The following table holds calculated change in volume per atom and distance to the site's neighbours for 15 point defects in crystals that contain palladium. The calculations used SevenNet-l3i5 and were run in SevenNet.

\begin{tabular}{lrrrr}
\hline
crystal & crystal structure & defect & change in volume (\%) & mean distance to neighbours (Å) \\
\hline
Ga5Pd & I4/mcm & In-doped, cell of 24 atoms & 4.7 & 2.940 \\
Co3PdSi4 & R3 & 25\% Ga & 3.2 & 2.656 \\
Ni2Pd & I4/mmm & Au-doped, cell of 27 atoms & 2.0 & 2.710 \\
V2AuPdS4 & P-3m1 & Ta-doped, cell of 32 atoms & 1.9 & 2.434 \\
AlPd & CsCl type & Sc-doped, cell of 32 atoms & 1.5 & 2.813 \\
Co2PdPtSi2 & P-4m2 & 12.5\% Cu & 0.7 & 2.354 \\
Pd2Si & P-62m & 5.56\% Ge & 0.4 & 2.669 \\
CoPdSO & R3m & F-doped, cell of 28 atoms & 0.2 & 2.220 \\
Fe3NiPdPt & Amm2 & Ru-doped, cell of 36 atoms & 0.0 & 2.653 \\
Zr4Pd2O & Fd-3m & F-doped, cell of 28 atoms & 0.0 & 2.372 \\
Pd & fcc & Pt-doped, cell of 27 atoms & 0.0 & 2.791 \\
NbCuPd6 & P4/mmm & Fe-doped, cell of 32 atoms & -0.2 & 2.780 \\
PdSe2 & Pa-3 & P-doped, cell of 24 atoms & -1.2 & 2.422 \\
Au2PdSn3 & R-3c & 8.33\% Ga & -1.4 & 2.737 \\
NiAgAuPd & Cm & 25\% Cu & -1.5 & 2.766 \\
\hline
\end{tabular}

In this table, the change in volume per atom and the distance to the site's neighbours are not related in any clear way. The distance to the site's neighbours ranges from 2.220 Å for F-doped CoPdSO to 2.940 Å for In-doped Ga5Pd.